The following 11 crystals of three elements were calculated with LDA in FLEUR. The table gives their density of states near the Fermi level and density of states at the Fermi level. The calculations use geometries relaxed earlier with PBE+D3(BJ). Unlike the other columns, the mean atomic mass follows from the formula alone.

| crystal | structure | DOS within 0.2 eV of the Fermi level (states/eV per atom) | mean atomic mass (u) | DOS at the Fermi level (states/eV per atom) |
|---|---|---|---|---|
| ZrTiSe4 | P2/m | 0.2 | 75.8 | 0.233 |
| HfSnSe4 | P2/m | 0.3 | 102.2 | 0.273 |
| ZrSnSe4 | P2/m | 0.3 | 87.6 | 0.282 |
| TiSeS | P-3m1 | 0.3 | 53.0 | 0.325 |
| In2BiSb | P4mm | 0.3 | 140.1 | 0.286 |
| TiSnSe4 | P2/m | 0.3 | 80.4 | 0.308 |
| SnSeS | P-3m1 | 0.5 | 76.6 | 0.462 |
| ReSeS | P6_3mc | 0.7 | 99.1 | 0.761 |
| Re2SeS3 | P3m1 | 0.8 | 91.3 | 0.848 |
| ReTeSe | R3m | 0.8 | 130.9 | 0.812 |
| TaTeS | P-6m2 | 1.1 | 113.5 | 1.386 |

In general, a higher density of states near the Fermi level goes with a higher density of states at the Fermi level in this table. Replacing one element by the next heavier one in its group lowers the density of states at the Fermi level at every step: TiSnSe4 0.308 states/eV per atom, ZrSnSe4 0.282 states/eV per atom, HfSnSe4 0.273 states/eV per atom. The density of states at the Fermi level ranges from 0.233 states/eV per atom for ZrTiSe4 to 1.386 states/eV per atom for TaTeS.